A table of mean nearest-neighbour distance and band gap for crystals that contain zinc

The values in the following table, the mean nearest-neighbour distance and band gap of 11 crystals that contain zinc, were obtained from LDA calculations in GPAW 26.7.0. The mean atomic mass needs no calculation of the crystal, since it follows from the formula alone.

<table>
<tr><th>crystal</th><th>structure</th><th>mean nearest-neighbour distance (Å)</th><th>mean atomic mass (u)</th><th>band gap (eV)</th></tr>
<tr><td>MgZnSi2O6</td><td>R3</td><td>1.81</td><td>24.2</td><td>4.85</td></tr>
<tr><td>ScZnAlO4</td><td>Imma</td><td>1.94</td><td>28.8</td><td>3.60</td></tr>
<tr><td>MgZnO2</td><td>Cmmm</td><td>1.92</td><td>30.4</td><td>2.07</td></tr>
<tr><td>ZnSiAsP</td><td>I2_12_12_1</td><td>2.30</td><td>49.8</td><td>0.96</td></tr>
<tr><td>ScZnGe</td><td>P-62m</td><td>2.58</td><td>61.0</td><td>0.00</td></tr>
<tr><td>ZnCu2GeSe4</td><td>I-42m</td><td>2.36</td><td>72.6</td><td>0.00</td></tr>
<tr><td>TiZnRh2</td><td>Heusler</td><td>2.59</td><td>79.8</td><td>0.00</td></tr>
<tr><td>Zn5HgSe6</td><td>P3m1</td><td>2.42</td><td>83.4</td><td>0.28</td></tr>
<tr><td>BaZn2As2</td><td>Pnma</td><td>2.61</td><td>83.6</td><td>0.00</td></tr>
<tr><td>ZnTe</td><td>P6_3mc</td><td>2.58</td><td>96.5</td><td>1.35</td></tr>
<tr><td>LiZnAuSn</td><td>F-43m</td><td>2.78</td><td>97.0</td><td>0.00</td></tr>
</table>

Crystals with a higher mean atomic mass tend to have a larger mean nearest-neighbour distance as well. Not every pair fits, however. Compared with ScZnGe, Zn5HgSe6 has the higher mean atomic mass, 83.4 u against 61.0 u, and still its mean nearest-neighbour distance of 2.42 Å is smaller than the 2.58 Å of ScZnGe.